The density of states near the Fermi level and surface energy shown here for 9 films with (0001) faces are calculated values. VASP was used, with PBEsol as the method.

| crystal | crystal structure | film | DOS within 0.2 eV of the Fermi level (states/eV per atom) | surface energy (J/m²) |
|---|---|---|---|---|
| NaBi3(0001) | P6_3/mmc | 5.6 Å | 0.63 | 0.330 |
| Nb2WMo2(0001) | R-3m | 4.6 Å | 1.20 | 3.401 |
| Pb(0001) | hcp | 17.5 Å | 0.51 | 0.353 |
| LuAl3(0001) | P6_3/mmc | 9.2 Å | 0.64 | 1.381 |
| WMo3(0001) | R-3m | 3.6 Å | 1.47 | 3.456 |
| ZnAlGa(0001) | R-3m | 13.8 Å | 0.34 | 0.694 |
| SnPb3(0001) | P6_3/mmc | 8.5 Å | 0.91 | 0.489 |
| Ti(0001) | P6/mmm | 13.0 Å | 1.28 | 2.686 |
| InAuSn(0001) | R-3m | 7.6 Å | 0.55 | 0.523 |

When the crystals are compared by surface energy, those with the higher values are mostly found to have a higher density of states near the Fermi level too. ZnAlGa(0001) and NaBi3(0001) go against this. Although the surface energy of ZnAlGa(0001) (0.694 J/m²) is higher than that of NaBi3(0001) (0.330 J/m²), a lower density of states near the Fermi level is obtained for ZnAlGa(0001): 0.34 states/eV per atom against 0.63 states/eV per atom.